**Computed Debye temperature, Young's modulus and density of crystals that contain indium**

What follows is a table of 14 crystals that contain indium with their Debye temperature, Young's modulus and density. None of the values is measured. All were calculated at the PET-OMAD-S level using UPET.

```
crystal             elastic Debye temperature (K)  Young's modulus (GPa)  density (g/cm³)
AlGa2In3Sb6 (C222)                            217                   59.1            5.439
In2SbAs (Pmn2_1)                              204                   55.2            5.659
LuIn3 (Cu3Au type)                            171                   53.3            9.284
ZnIn4P4S (R3m)                                294                   78.9            4.642
In4Sb2AsP (Cm)                                212                   56.7            5.517
Sc3InC (Pm-3m)                                512                  189.9            4.762
GaIn2AsP2 (Cc)                                289                   81.6            4.957
Al3In2SbAs4 (Cm)                              278                   73.8            4.665
ZnIn (C2/m)                                   171                   38.9            7.375
GaIn3P4 (P-4m2)                               308                   85.8            4.650
AlInSe2 (C2/c)                                173                   29.7            4.965
InSb (C2/m)                                   135                   29.7            7.504
InTlTeS4 (I-4)                                167                   29.0            5.242
In3SbAs2 (P3m1)                               210                   56.6            5.624
```

The highest density in the table belongs to LuIn3, at 9.284 g/cm³, and the lowest to ZnIn4P4S, at 4.642 g/cm³. The density and the Debye temperature tend to run against each other. Where the density is higher, the Debye temperature is mostly lower. In2SbAs does not fit this tendency: its density is higher than that of InTlTeS4 (5.659 g/cm³ against 5.242 g/cm³), yet its Debye temperature is higher (204 K against 167 K).